## A table of Debye temperature, lattice parameter a, elastic constant C33 and bulk modulus for crystals of space group P3m1 that contain nitrogen

Below you will find 15 crystals of space group P3m1 that contain nitrogen, together with their Debye temperature, lattice parameter a, elastic constant C33 and bulk modulus. These numbers were calculated using UPET 0.3.1 and PET-MAD-S 1.6. Whether every one of these crystals can be made is not something these calculations reveal, and some exist only on paper.

| crystal | elastic Debye temperature (K) | a (Å) | C33 (GPa) | bulk modulus (GPa) |
|---|---|---|---|---|
| HgSnPN | 228.5 | 3.88 | 148.8 | 70.8 |
| Al3In3Sb4N2 | 234.0 | 4.12 | 121.8 | 59.0 |
| Ga3SbPN | 297.4 | 3.76 | 166.1 | 77.3 |
| YScIn2N4 | 354.0 | 3.67 | 103.2 | 115.5 |
| TaVN | 407.4 | 2.96 | 399.6 | 243.0 |
| ZrCuN2 | 485.3 | 3.26 | 370.6 | 204.2 |
| Ga5BAs2N4 | 498.6 | 3.31 | 294.6 | 139.6 |
| ZrTa5CN5 | 536.6 | 3.01 | 574.7 | 257.6 |
| Al2GaP2N | 540.8 | 3.60 | 241.5 | 99.7 |
| ScGa5N6 | 560.8 | 3.23 | 336.4 | 176.5 |
| YScInN3 | 579.9 | 3.33 | 351.9 | 172.9 |
| TaMo2CN2 | 581.8 | 2.92 | 600.9 | 267.7 |
| Sc3Al3Ga2N8 | 617.9 | 3.26 | 277.6 | 172.8 |
| HfTiVN3 | 619.5 | 3.09 | 411.9 | 243.3 |
| MgSiN2 | 839.8 | 3.08 | 369.0 | 155.6 |

The largest lattice parameter a in this table is that of Al3In3Sb4N2, 4.12 Å, while the smallest is that of TaMo2CN2, 2.92 Å. The lattice parameter a and the elastic constant C33 tend to move in opposite directions in this table, although not without exception. Compare YScInN3 with Sc3Al3Ga2N8. Although YScInN3 has the larger lattice parameter a of the two (3.33 Å and 3.26 Å), its elastic constant C33 of 351.9 GPa is higher than the 277.6 GPa of Sc3Al3Ga2N8. Comparing HgSnPN with YScIn2N4 gives another counter-example. Of the two, HgSnPN has the larger lattice parameter a, 3.88 Å rather than 3.67 Å, and yet the elastic constant C33 of HgSnPN, 148.8 GPa, is higher than the 103.2 GPa found for YScIn2N4. Among the crystals in the table, 3 contain tantalum. Their mean lattice parameter a is 2.96 Å, whereas the mean for the others is 3.47 Å.